Below are 14 crystals of space group P3m1 with their longitudinal speed of sound, density and Debye temperature. All values are calculated, with SevenNet-0+D3(BJ) in SevenNet.

```
crystal        longitudinal speed of sound (km/s)  density (g/cm³)  elastic Debye temperature (K)
Al3SbAs2                                     4.84            3.944                          273.1
GaAlN2                                       8.33            4.734                          687.3
AlGaSbAs                                     4.16            4.746                          230.1
RbK2Nb3O9                                    5.74            4.800                          350.3
Zn4TeSeS2                                    4.31            4.934                          235.9
AlGa3In2Sb6                                  3.44            5.367                          172.4
YScGaN3                                      7.27            5.787                          525.7
MgHgTe2                                      2.97            5.846                          127.1
YSc3Al4In4N12                                6.88            5.982                          538.2
AlGa3In2N6                                   6.66            6.009                          498.3
Y3ScAl4In4N12                                6.65            6.238                          504.3
YScInN3                                      6.46            6.344                          501.6
CdHgTeS                                      2.78            6.489                           95.8
GaInN2                                       6.03            6.497                          435.0
```

Sorting the crystals by longitudinal speed of sound does not bring their density into any recognisable order. A mean density of 4.686 g/cm³ is found for the 3 crystals that contain antimony, against 5.787 g/cm³ for the remaining ones.